Films with (110) faces that contain nickel: calculated mean nearest-neighbour distance, maximum atomic spin moment, surface energy and work function

The following table summarizes the mean nearest-neighbour distance, maximum atomic spin moment, surface energy and work function of 6 films with (110) faces that contain nickel, as calculated with Quantum ESPRESSO 7.5 at the PBEsol level.

| crystal | crystal structure | film | mean nearest-neighbour distance (Å) | max. spin moment of an atom (μB) | surface energy (J/m²) | work function (eV) |
|---|---|---|---|---|---|---|
| CrFeNiCu(110) | P4mm | 6.9 Å | 2.3712 | 2.842 | 2.6 | 4.6 |
| MnNi(110) | CsCl type | 10.1 Å | 2.4403 | 3.530 | 2.0 | 4.7 |
| FeNi(110) | P4/mmm | 5.2 Å | 2.4444 | 2.953 | 2.8 | 4.8 |
| CoNi(110) | P4/mmm | 3.5 Å | 2.3464 | 1.878 | 2.8 | 4.9 |
| FeNiB2(110) | Amm2 | 5.2 Å | 1.9225 | 1.250 | 2.4 | 5.4 |
| NiPt(110) | P4/mmm | 7.6 Å | 2.5553 | 0.803 | 2.5 | 5.4 |

A larger maximum atomic spin moment is generally accompanied by a smaller work function, although the trend is not strict. Contrary to this tendency, MnNi(110) has a larger maximum atomic spin moment than CrFeNiCu(110) (3.530 μB against 2.842 μB), while its work function is larger (4.7 eV against 4.6 eV).